Consider the 15 crystals that contain barium in the table below, whose band gap and formation energy have been obtained from PBEsol calculations run in SIESTA 5.4.2.

```
crystal     structure  band gap (eV)  formation energy (eV/atom)
Ba6GeO8         Fm-3m          1.083                      -2.475
BaTiO3       P6_3/mmc          1.746                      -3.351
BaSrZrHfO6     P4/nmm          3.257                      -3.613
BaNi2AsP         I4mm          0.000                      -0.772
BaY2PdO5         Immm          0.000                      -2.681
Ba2NbSbSe6      P-3m1          0.000                      -1.125
Ba2ClF3         Pn-3m          6.013                      -3.589
Ba3Hf2SnO9      P-3m1          4.255                      -3.180
Ba4Sb3          I-43d          0.000                      -1.167
BaY2PtO5         Immm          0.000                      -2.545
Ba3SnO          Pm-3m          0.000                      -1.620
Ba2TaBiO6        I4/m          2.701                      -2.743
Ba3Ru2O7       I4/mmm          0.000                      -2.145
Ba2HfTiO6        Pmm2          2.318                      -3.465
BaSrZrPbO6   P4_2/mmc          1.490                      -2.629
```

If we order the crystals by formation energy, the band gap mostly decreases along the list, so a higher formation energy tends to come with a smaller band gap. One exception is Ba6GeO8 compared with BaY2PdO5. Its formation energy of -2.475 eV/atom exceeds the -2.681 eV/atom of BaY2PdO5, while its band gap of 1.083 eV is larger than the 0.000 eV of BaY2PdO5. A similar formation energy does not guarantee a similar band gap. For BaSrZrHfO6 and Ba2ClF3 the formation energy is -3.613 eV/atom and -3.589 eV/atom, but the band gap is 3.257 eV and 6.013 eV. These results say nothing about whether each crystal can be made in practice, and a few of them exist so far only on paper.